## Table: density and volume per atom of crystals that contain cadmium

The table below lists 9 crystals that contain cadmium with their density and volume per atom. All values were calculated with PET-OMat-S in UPET 0.3.1.

| crystal | structure | density (g/cm³) | volume per atom (Å³) |
|---|---|---|---|
| Li2CdSiS4 | I-4 | 2.759 | 21.3 |
| Rb2CdSnBr6 | P4/mmm | 3.878 | 37.7 |
| Zn2CdS3 | I-4m2 | 4.260 | 22.0 |
| Mg2Cd3Te4Se | Cm | 4.758 | 34.0 |
| TiCdSbN | P3m1 | 5.359 | 22.9 |
| ZnCdO2 | Pmn2_1 | 6.016 | 14.5 |
| CdF2 | fluorite | 6.033 | 13.8 |
| In2CdO4 | spinel | 6.633 | 14.5 |
| MgCd3O4 | Pm-3m | 6.837 | 12.9 |

The density and the volume per atom tend to move in opposite directions: where the density is higher, the volume per atom is usually smaller. This does not hold for Mg2Cd3Te4Se and Li2CdSiS4. The density of Mg2Cd3Te4Se is higher (4.758 g/cm³ against 2.759 g/cm³), but its volume per atom of 34.0 Å³ is larger than the 21.3 Å³ of Li2CdSiS4.

Mg2Cd3Te4Se is denser than Li2CdSiS4 even though its atoms take up more room. This comes down to atomic mass alone, with a mean of 98 u for Mg2Cd3Te4Se against 35 u for Li2CdSiS4. The highest density in the table belongs to MgCd3O4, with 6.837 g/cm³, and the lowest to Li2CdSiS4, with 2.759 g/cm³. Averaged over the 3 crystals that contain oxygen, the density is 6.495 g/cm³. For the remaining crystals the mean is 4.508 g/cm³.